### Density, shear modulus and Poisson's ratio for a set of crystals of three elements

For 7 crystals of three elements, the density, shear modulus and Poisson's ratio were calculated with MACE-MPA-0, using MACE, and the results are collected in the following table.

\begin{tabular}{lrrr}
\hline
crystal & density (g/cm³) & shear modulus (GPa) & Poisson's ratio \\
\hline
PdPtS2 (Pmm2) & 7.9 & 25.6 & 0.39 \\
AgHg4Pd4 (I4/mmm) & 13.4 & 23.9 & 0.38 \\
La2MgPb (P6\_3/mmc) & 6.7 & 12.1 & 0.35 \\
TiVO4 (P2\_12\_12\_1) & 4.1 & 67.7 & 0.33 \\
Al3AsP2 (Cc) & 2.8 & 42.5 & 0.30 \\
Al3CoRh (P3m1) & 5.5 & 72.0 & 0.28 \\
ZrZn2Ga (P4/mmm) & 7.2 & 72.5 & 0.24 \\
\hline
\end{tabular}

If the crystals are compared pairwise, the one with the higher shear modulus mostly has the lower Poisson's ratio. Exceptions do occur. For PdPtS2, a shear modulus of 25.6 GPa is found together with a Poisson's ratio of 0.39, and for La2MgPb, a shear modulus of 12.1 GPa together with a Poisson's ratio of 0.35. Thus PdPtS2 has the higher shear modulus, but its Poisson's ratio is higher. At one end of the range lies ZrZn2Ga, whose shear modulus of 72.5 GPa is the highest in the table. At the other end lies La2MgPb, with 12.1 GPa.